# Crystals of three elements compared by Fermi velocity, mean nearest-neighbour distance and density

We use GPAW 26.7.0 to calculate, with PBE, the Fermi velocity, mean nearest-neighbour distance and density of 9 crystals of three elements. The table collects the results. The mean atomic mass does not come from the calculations. It follows from the formula.

| crystal | structure | mean atomic mass (u) | mean Fermi velocity (×10⁵ m/s) | mean nearest-neighbour distance (Å) | density (g/cm³) |
|---|---|---|---|---|---|
| VMoN2 | P-6m2 | 44 | 3.56 | 2.11 | 7.691 |
| MnMoP2 | P-3m1 | 53 | 3.74 | 2.36 | 6.485 |
| ZnGeAs2 | R3m | 72 | 4.42 | 2.46 | 5.044 |
| TaMoSi2 | R-3m | 83 | 3.58 | 2.52 | 8.423 |
| GaCuSe2 | P4/mmm | 73 | 7.20 | 2.63 | 6.415 |
| AlInPt | half-Heusler | 112 | 10.74 | 2.70 | 9.265 |
| Hf2GeSn | P3m1 | 137 | 4.86 | 2.86 | 8.760 |
| GaAuTe2 | C2/m | 130 | 7.97 | 2.91 | 8.705 |
| Sc2AgAu | Heusler | 99 | 4.11 | 2.96 | 8.223 |

The mean atomic mass and the Fermi velocity mostly go up together in this table. TaMoSi2 and ZnGeAs2 break the tendency. The mean atomic mass is higher for TaMoSi2 (83 u, against 72 u), while the Fermi velocity is lower for TaMoSi2 (3.58 ×10⁵ m/s, against 4.42 ×10⁵ m/s). The Fermi velocity is highest for AlInPt and lowest for VMoN2: 10.74 ×10⁵ m/s against 3.56 ×10⁵ m/s. The mean Fermi velocity comes to 3.63 ×10⁵ m/s for the 3 crystals that contain molybdenum, against 6.55 ×10⁵ m/s for the rest.

We expect PBE to give slightly larger volumes than measurement, and hence slightly lower densities.